### The distance to the site's neighbours and change in volume per atom of point defects in crystals that contain nitrogen

We look at 19 point defects in crystals that contain nitrogen in this table. The columns hold the distance to the site's neighbours and change in volume per atom. Every value was calculated with the chgnet package using CHGNet 0.3.0.

```
crystal	crystal structure	defect	mean distance to neighbours (Å)	change in volume (%)
In2AsN	P3m1	25% Cd	2.308	-2.2
Hf3TiN4	Cmmm	8.33% W	2.249	-0.7
Zr2HfN3	P-3m1	8.33% O	2.330	-0.5
LiMoN2	Cm	11.1% Ru, +2% biaxial strain in the (10-10) plane	2.107	-0.2
TaNbN2	P-3m1	4.17% O	2.323	0.3
ZnSiN2	Cm	25% Au, +3% biaxial strain in the (11-20) plane	2.173	0.4
Ga3As2N	P3m1	Se-doped, cell of 24 atoms	2.540	0.5
HfN	rock salt	12.5% Zr	2.300	0.5
Si3Ge2SnN8	Pm	In-doped, cell of 28 atoms	2.098	0.6
Sn3N4	P6_3/m	6.25% C	2.093	0.8
YSc2InN4	P4mm	12.5% Zr, −0.75% biaxial strain in the (001) plane	2.267	1.0
Al4PN3	P3m1	16.7% C	1.955	1.8
Ga2In2As3N	Pm	12.5% Sn	2.394	2.0
Ga5InN6	P3m1	16.7% C	1.985	2.3
Ta2N	P-31m	5.56% Sb	2.674	2.7
TiMoN2	P3m1	6.25% P	2.364	3.0
AlGaPN	P3m1	12.5% Pb	2.322	3.4
ZrVCN	P3m1	25% P	2.391	6.5
SiGe5N8	Pm	20% Ce	2.255	7.3
```

In this table, knowing the change in volume per atom of a crystal tells you little about its distance to the site's neighbours. The two are not clearly linked. Compare two groups. Group one: the 3 crystals that contain hafnium, with a mean change in volume per atom of -0.2 %. Group two: the rest, with 1.9 %. For SiGe5N8 with 20% Ce the change in volume per atom is 7.3 %. No crystal in the table goes above that. For In2AsN with 25% Cd it is -2.2 %, and none goes below.